For 12 crystals of space group R-3 I calculated the elastic constant C11 and volume per atom with PET-MAD-S 1.6, using UPET. The results are in the table.

```
crystal   C11 (GPa)  volume per atom (Å³)
MgSiO3       450.16                 8.761
MgGeO3       373.64                 9.712
HfCu2WO6     335.40                11.113
MgSnO3       307.01                11.296
ZnSnO3       311.12                11.398
HfZnF6        37.35                14.351
Al6Ru        220.29                14.573
Zr3CN        303.03                14.940
Al6Ag        146.39                16.041
Pt2Bi3Sb     141.85                25.104
In7CCl12      36.37                26.060
PdSnBr6       25.50                28.496
```

Crystals with a higher elastic constant C11 mostly had a smaller volume per atom. Zr3CN and HfZnF6 did not fit this. The elastic constant C11 of Zr3CN was higher (303.03 GPa against 37.35 GPa), but its volume per atom was larger, 14.940 Å³ against 14.351 Å³.